Nitrogen interstitials: maximum shift of a host atom and defect formation energy

This section looks at 10 nitrogen interstitials. For each of them, the maximum shift of a host atom and defect formation energy were calculated with PET-OMat-S, using UPET.

```
crystal    crystal structure                                                                     defect  max. shift of a host atom (Å)  defect formation energy (eV)
YSc2InN4               I-4m2                                           N interstitial, cell of 33 atoms                            0.7                         2.458
FeCo2MoP2              P-62m                                           N interstitial, cell of 37 atoms                            0.6                         2.293
Si3N4                   P31c                                           N interstitial, cell of 29 atoms                            0.4                         7.047
NbC                   I4/mmm  N interstitial, +1.6% biaxial strain in the (001) plane, cell of 33 atoms                            0.3                         3.496
BaSi2                 P4_332                                           N interstitial, cell of 25 atoms                            0.3                        −0.766
Ir                       fcc                                           N interstitial, cell of 28 atoms                            0.2                         3.068
Co                       fcc                                           N interstitial, cell of 28 atoms                            0.1                         0.285
Ti2AlCu                 Pmmm                                           N interstitial, cell of 33 atoms                            0.1                        −2.598
Hf3N2                   R-3m                                           N interstitial, cell of 36 atoms                            0.1                        −3.469
Ti                       fcc                                           N interstitial, cell of 28 atoms                            0.1                        −3.868
```

On the whole, the defect formation energy tends to be higher where the maximum shift of a host atom is larger. The N interstitial in FeCo2MoP2 departs from this tendency: its maximum shift of a host atom is larger than that of the N interstitial in NbC (0.6 Å against 0.3 Å), yet its defect formation energy is lower (2.293 eV against 3.496 eV). A further exception is the N interstitial in YSc2InN4. Its maximum shift of a host atom is larger than that of the N interstitial in Si3N4 (0.7 Å compared with 0.4 Å), yet its defect formation energy (2.458 eV) is lower than that of the N interstitial in Si3N4 (7.047 eV).